# Computed lattice parameter a and density for crystals of space group R3m that contain phosphorus

For 8 crystals of space group R3m that contain phosphorus, the table lists lattice parameter a and density. These are calculated values, obtained with RPBE in SIESTA. Unlike the other values, the mean atomic mass does not depend on the calculations, only on the formula.

```
crystal	mean atomic mass (u)	a (Å)	density (g/cm³)
GaIn3P4	67.26	4.1945	4.274
InBP2	46.89	3.7322	4.053
AlInP2	50.94	4.0905	3.485
GaAlP2	39.66	3.9329	3.063
Al8As5P3	42.71	4.0315	3.061
Al5As3P2	42.16	4.0294	3.026
Al2AsP	39.96	4.0118	2.906
Al2PN	24.74	3.5079	2.636
```

GaIn3P4 has the largest lattice parameter a in the table, at 4.1945 Å, and Al2PN the smallest, at 3.5079 Å. The table suggests that the lattice parameter a tends to be larger in crystals whose mean atomic mass is higher, at least as a rule. The trend breaks down for InBP2 and Al5As3P2. Although InBP2 has the higher mean atomic mass of the two (46.89 u and 42.16 u), its lattice parameter a is smaller than that of Al5As3P2 (3.7322 Å and 4.0294 Å).